Point defects in crystals that contain aluminium: maximum gap near the Fermi level, outward shift of the neighbours and maximum shift of a host atom

Each row holds one of 15 point defects in crystals that contain aluminium. The columns give the maximum gap near the Fermi level, outward shift of the neighbours and maximum shift of a host atom, calculated with r2SCAN in the unnamed plane-wave code.

```
crystal,crystal structure,defect,max. gap near the Fermi level (eV),mean outward shift of neighbours (Å),max. shift of a host atom (Å)
Al2GaN3,Cmc2_1,"Al-on-Ga antisite, cell of 48 atoms",4.0,-0.049,0.055
AlGaO3,R-3,"Al-on-Ga antisite, cell of 40 atoms",5.1,-0.050,0.062
YAlIn2O6,R3,"In-on-Y antisite, cell of 40 atoms",3.0,-0.049,0.107
ScAl2InN4,P3m1,"Sc-on-Al antisite (site 2 of 2), cell of 32 atoms",2.0,0.123,0.136
ScAlGaInO6,R3,"Al-on-Sc antisite, cell of 40 atoms",3.8,-0.127,0.180
ScAlN2,Cm,"Sc vacancy (site 2 of 3), cell of 35 atoms",1.2,0.068,0.193
Al2GaInO6,R3,"In-on-Al antisite (site 1 of 2), cell of 40 atoms",3.8,0.163,0.195
AlGa3In2N6,P3m1,"Al-on-In antisite (site 2 of 2), cell of 36 atoms",1.1,-0.210,0.241
Al2Ga3InN6,Cm,"N-on-Al antisite (site 1 of 2), cell of 36 atoms",1.2,0.123,0.318
AlGaIn4As6,Cm,"In vacancy (site 2 of 2), cell of 35 atoms",0.6,-0.231,0.346
Al2SbP,P3m1,"Al vacancy (next to 1 P and 3 Sb), cell of 35 atoms",0.4,-0.290,0.382
Al6GaP7,Cm,"P vacancy (site 1 of 7), cell of 41 atoms",1.4,-0.183,0.386
Al2SbAs,R3m,"Al vacancy (next to 1 As and 3 Sb), cell of 27 atoms",0.5,-0.302,0.393
Al3SbAs2,P3m1,"Al vacancy (next to 3 As and 1 Sb), cell of 53 atoms",1.1,-0.182,0.523
Na7Al3O8,P-1,"Al vacancy (site 3 of 3), cell of 35 atoms",2.0,0.320,0.802
```

- As a rule, a larger maximum gap near the Fermi level comes with a smaller maximum shift of a host atom. The trend is clear but not strict.
- The Al vacancy in Na7Al3O8 and the Al-on-In antisite in AlGa3In2N6 go against this tendency. The Al vacancy in Na7Al3O8 has the larger maximum gap near the Fermi level of the two (2.0 eV against 1.1 eV). Yet its maximum shift of a host atom is larger (0.802 Å against 0.241 Å).
- The In-on-Al antisite in Al2GaInO6 is a further exception. Its maximum gap near the Fermi level is larger than that of the Sc-on-Al antisite in ScAl2InN4, at 3.8 eV against 2.0 eV. Its maximum shift of a host atom is nevertheless larger, at 0.195 Å against 0.136 Å.
- Among the crystals, 5 contain oxygen. Their mean maximum gap near the Fermi level is 3.5 eV, against 1.4 eV for the rest.